### Computed band gap and mean nearest-neighbour distance of crystals that contain chlorine

Calculations with HSE06 in the unnamed code supplied the band gap and mean nearest-neighbour distance shown here for 11 crystals that contain chlorine. Only the formula is needed for the mean atomic mass, so it is not a result of the calculations.

| crystal | structure | band gap (eV) | mean atomic mass (u) | mean nearest-neighbour distance (Å) |
|---|---|---|---|---|
| Cs4TlCl5 | I4 | 5.3 | 91.3 | 3.32 |
| KLiMnCl6 | P312 | 2.4 | 34.9 | 2.41 |
| Cs4Sn4BrCl11 | Pm | 3.8 | 73.8 | 2.86 |
| CoPtCl6 | R-3 | 2.7 | 58.3 | 2.35 |
| Cs2Sn2Br5Cl | Pmc2_1 | 3.2 | 93.8 | 3.03 |
| KNaMnCl6 | P312 | 2.4 | 36.6 | 2.44 |
| InCl | Cmcm | 2.0 | 75.1 | 2.82 |
| KMnAgCl6 | P312 | 1.5 | 46.1 | 2.44 |
| PdSnCl6 | R-3 | 0.0 | 54.7 | 2.46 |
| CsSnCl3 | Pnma | 3.9 | 71.6 | 2.86 |
| Cs4Sn4Br5Cl7 | Pm | 3.6 | 82.7 | 2.92 |

Among all entries, Cs4TlCl5 shows the largest mean nearest-neighbour distance (3.32 Å) and CoPtCl6 the smallest (2.35 Å). As a rule, though not always, the entries with a higher mean atomic mass also show a larger mean nearest-neighbour distance. CoPtCl6 and KNaMnCl6 run against this tendency: CoPtCl6 has the higher mean atomic mass of the two (58.3 u against 36.6 u), yet its mean nearest-neighbour distance is smaller (2.35 Å against 2.44 Å).